Results for films with (0001) faces: ionisation energy and surface energy

For 12 films with (0001) faces we calculated the ionisation energy and surface energy with PBE in CP2K 2026.2, and the results are in the table below.

\begin{tabular}{lrrrr}
\hline
crystal & crystal structure & film & ionisation energy (eV) & surface energy (J/m²) \\
\hline
LaI3(0001) & P6\_3/m & 9.2 Å & 5.91 & 0.23 \\
LiTaO3(0001) & R-3 & 14.5 Å & 6.84 & 0.25 \\
Na3P(0001) & P6\_3/mmc & 17.7 Å & 2.63 & 0.36 \\
LaCl3(0001) & P6\_3/m & 6.6 Å & 6.86 & 0.38 \\
GeO2(0001) & P3\_221 & 7.6 Å & 8.26 & 0.85 \\
Ga2O3(0001) & R-3c & 6.7 Å & 7.17 & 0.86 \\
AlGaO3(0001) & R-3 & 8.9 Å & 6.61 & 0.96 \\
Rh2O3(0001) & R-3c & 18.7 Å & 4.97 & 1.24 \\
Sc2O3(0001) & R-3c & 9.6 Å & 8.21 & 1.26 \\
Y2O3(0001) & R-3c & 7.6 Å & 3.91 & 1.36 \\
SiO2(0001) & P3\_221 & 11.0 Å & 8.37 & 2.24 \\
Si3N4(0001) & P6\_3/m & 5.8 Å & 6.24 & 2.56 \\
\hline
\end{tabular}

SiO2(0001) comes out with the highest ionisation energy, at 8.37 eV, while Na3P(0001) has the lowest ionisation energy, at 2.63 eV. We see no clear connection between the surface energy and the ionisation energy here.